The table that follows gathers 7 carbon-doped crystals together with their distance to the site's neighbours and change in volume per atom. The values are not measured but calculated, with r2SCAN+D3(BJ) as implemented in VASP.

| crystal | crystal structure | defect | mean distance to neighbours (Å) | change in volume (%) |
|---|---|---|---|---|
| BN | wurtzite | C-doped, cell of 36 atoms | 1.58 | 0.8 |
| Ga2AsN | P-4m2 | C-doped, cell of 32 atoms | 2.02 | 0.1 |
| Al2PN | R3m | C-doped, cell of 28 atoms | 2.00 | -0.2 |
| WS2 | P6_3/mmc | C-doped, cell of 24 atoms | 2.03 | -0.5 |
| Ta2CuS4 | P3m1 | C-doped, cell of 28 atoms | 1.92 | -0.9 |
| PtPBr | P3m1 | C-doped, cell of 27 atoms | 2.03 | -2.1 |
| GaSe | P6_3/mmc | C-doped, cell of 32 atoms | 2.12 | -2.3 |

A larger change in volume per atom goes, in most cases, with a smaller distance to the site's neighbours. A counterexample: C-doped Ga2AsN (change in volume per atom 0.1 %, distance to the site's neighbours 2.02 Å) and C-doped Ta2CuS4 (change in volume per atom -0.9 %, distance to the site's neighbours 1.92 Å). The change in volume per atom of C-doped Ga2AsN is larger, yet its distance to the site's neighbours is larger.